## Computed lattice parameter c and mean nearest-neighbour distance of crystals of space group P31m that contain phosphorus

The lattice parameter c and mean nearest-neighbour distance shown here were obtained from r2SCAN calculations in VASP 6.6.1 for 14 crystals of space group P31m that contain phosphorus. The mean atomic mass was not calculated in the runs. It was worked out from the chemical formula.

| crystal | mean atomic mass (u) | c (Å) | mean nearest-neighbour distance (Å) |
|---|---|---|---|
| Ga6Sb3As2P | 80 | 6.8371 | 2.47 |
| Ga6Sb3AsP2 | 77 | 6.7981 | 2.46 |
| In6P5N | 71 | 6.6513 | 2.39 |
| Zn6P3IBr2 | 64 | 7.1593 | 2.37 |
| Ca6P3Br2Cl | 44 | 7.4720 | 2.83 |
| Al3Ga3As2PN3 | 43 | 5.8928 | 2.05 |
| Al2Ga3InP3N3 | 43 | 5.8749 | 2.08 |
| Zn3Si2GeP6 | 43 | 6.2647 | 2.26 |
| Al6As3P2N | 39 | 6.2247 | 2.20 |
| Al6As3PN2 | 37 | 6.0326 | 2.12 |
| Al5InP6 | 36 | 6.4260 | 2.38 |
| Al3B3Sb2PN3 | 36 | 5.6056 | 1.83 |
| Mg3Si2GeP6 | 32 | 6.6112 | 2.28 |
| Al5GaP2N4 | 27 | 5.4661 | 1.97 |

- I found that a larger lattice parameter c usually went together with a larger mean nearest-neighbour distance.
- The trend was broken by Zn6P3IBr2 and Ga6Sb3AsP2: although the lattice parameter c of Zn6P3IBr2 (7.1593 Å) was larger than that of Ga6Sb3AsP2 (6.7981 Å), its mean nearest-neighbour distance (2.37 Å) was smaller than that of Ga6Sb3AsP2 (2.46 Å).
- The largest mean nearest-neighbour distance in the table was found for Ca6P3Br2Cl, at 2.83 Å, while the smallest mean nearest-neighbour distance was that of Al3B3Sb2PN3, at 1.83 Å.